Formation energy, mean nearest-neighbour distance and density for a set of crystals of space group R3m

I calculated the formation energy, mean nearest-neighbour distance and density of 13 crystals of space group R3m with PBE in the unnamed code, and the results are in the table below. Unlike the other columns, the mean atomic mass was not calculated but taken from the formula.

| crystal | formation energy (eV/atom) | mean atomic mass (u) | mean nearest-neighbour distance (Å) | density (g/cm³) |
|---|---|---|---|---|
| MnCrCd2Pt2 | 0.095 | 120.32 | 2.709 | 9.7 |
| Al2Ga3BiAs4 | -0.280 | 77.18 | 2.513 | 5.0 |
| Al4GaSb2As3 | -0.299 | 64.59 | 2.525 | 4.1 |
| Li4CuAgBi2 | -0.328 | 77.14 | 2.845 | 6.8 |
| SnPbSeS | -0.487 | 109.24 | 2.953 | 6.6 |
| Cd2TeSe | -0.528 | 107.85 | 2.730 | 5.4 |
| LiGaTe2 | -0.546 | 82.97 | 2.625 | 4.5 |
| MgPb4Te2Se3 | -0.590 | 134.52 | 3.080 | 7.4 |
| Zn5SeS4 | -0.791 | 53.41 | 2.366 | 4.3 |
| SrNb3S6 | -0.966 | 55.87 | 2.512 | 4.7 |
| HfTa2Nb2N5 | -1.051 | 79.62 | 2.211 | 12.0 |
| Mg4Se3O | -1.393 | 43.77 | 2.363 | 3.2 |
| ZrHf2SnO8 | -2.858 | 57.91 | 2.205 | 8.6 |

Crystals with a larger mean nearest-neighbour distance mostly have a higher mean atomic mass as well. Compare Al4GaSb2As3 and HfTa2Nb2N5: the mean nearest-neighbour distance is larger for Al4GaSb2As3 (2.525 Å, against 2.211 Å), but the mean atomic mass is lower (64.59 u, against 79.62 u).

Whether every one of these crystals can be made is not something these calculations can tell us, and a few exist only on paper.